Below are the band gap, elastic constant C44 and longitudinal speed of sound of 18 crystals that contain indium, all calculated with r2SCAN using the unnamed plane-wave code.

| crystal | structure | band gap (eV) | C44 (GPa) | longitudinal speed of sound (km/s) |
|---|---|---|---|---|
| In2HgTe4 | I-42m | 0.9 | 17.7 | 2.710 |
| La3In | Cu3Au type | 0.0 | 22.6 | 3.090 |
| AlIn3Sb3As | R3m | 0.4 | 22.7 | 3.995 |
| AlIn3Sb3P | R3m | 0.5 | 23.4 | 4.131 |
| GaIn5As6 | P31m | 0.2 | 25.2 | 4.267 |
| InAg2Au | P-6m2 | 0.0 | 27.8 | 3.192 |
| In4GeSb2Se | I-42m | 0.0 | 28.4 | 3.680 |
| GaIn2As2P | P3m1 | 0.1 | 30.2 | 4.597 |
| GaIn3As2P2 | R3m | 0.5 | 30.3 | 4.702 |
| In4CoPd | P4/mmm | 0.0 | 33.3 | 4.071 |
| PaInRu2 | Heusler | 0.0 | 34.7 | 4.340 |
| InAlSb2 | I-42d | 1.0 | 35.2 | 4.156 |
| GaInP2 | R3m | 1.1 | 38.1 | 5.455 |
| In5AsP4 | I-4 | 0.8 | 44.3 | 4.753 |
| GaIn5N6 | P31m | 0.3 | 56.7 | 5.847 |
| Th2InH4 | I4/mcm | 0.0 | 58.8 | 4.348 |
| In4PN3 | P-43m | 0.0 | 62.2 | 5.284 |
| Ti2InGe | P6_3/mmc | 0.0 | 78.7 | 5.085 |

Where the longitudinal speed of sound is higher, the elastic constant C44 is mostly higher too. The tendency does not hold for GaIn2As2P and InAlSb2. With 4.597 km/s against 4.156 km/s, GaIn2As2P has the higher longitudinal speed of sound, but its elastic constant C44, 30.2 GPa, is lower than that of InAlSb2, 35.2 GPa. The 5 crystals that contain gallium have a mean longitudinal speed of sound of 4.974 km/s, the others a mean of 4.064 km/s.